Computed density of states near the Fermi level and formation energy for crystals of space group R3m that contain nitrogen

Below are 11 crystals of space group R3m that contain nitrogen. The columns give their density of states near the Fermi level and formation energy. These values come from rev-vdW-DF2 calculations in Quantum ESPRESSO. The mean atomic mass is a property of the formula. The calculations do not produce it.

```
crystal	DOS within 0.2 eV of the Fermi level (states/eV per atom)	formation energy (eV/atom)	mean atomic mass (u)
AlAuIN	0.33	-0.29	91.21
Al2Ga3As2N3	0.19	-0.21	45.50
AlInBrN	0.21	-0.18	58.93
Ga3In2As2N3	0.19	-0.14	63.07
Ga3Sb2As2N3	0.20	-0.13	64.46
GaInSbN	0.22	-0.09	80.08
GaAuIN	0.34	0.16	101.90
BaRuN2	0.53	0.17	66.60
BSbN2	0.24	0.27	40.15
InAuIN	0.34	0.38	113.17
RuPbN2	0.62	0.53	84.07
```

The mean density of states near the Fermi level is 0.19 states/eV per atom for the 3 crystals that contain arsenic. It is 0.35 states/eV per atom for the others. The formation energy mostly grows with the density of states near the Fermi level. A few crystals may break this pattern. An exception: AlAuIN has a density of states near the Fermi level of 0.33 states/eV per atom, above the 0.20 states/eV per atom of Ga3Sb2As2N3. Its formation energy, -0.29 eV/atom, is lower than the -0.13 eV/atom of Ga3Sb2As2N3. Compare also GaAuIN with BSbN2. The density of states near the Fermi level is higher for GaAuIN, at 0.34 states/eV per atom against 0.24 states/eV per atom. The formation energy does not follow. For GaAuIN it is 0.16 eV/atom, and for BSbN2 it is 0.27 eV/atom, so it is lower for GaAuIN.

Calculations of this kind do not show whether all of these crystals can be made. Some exist only on paper.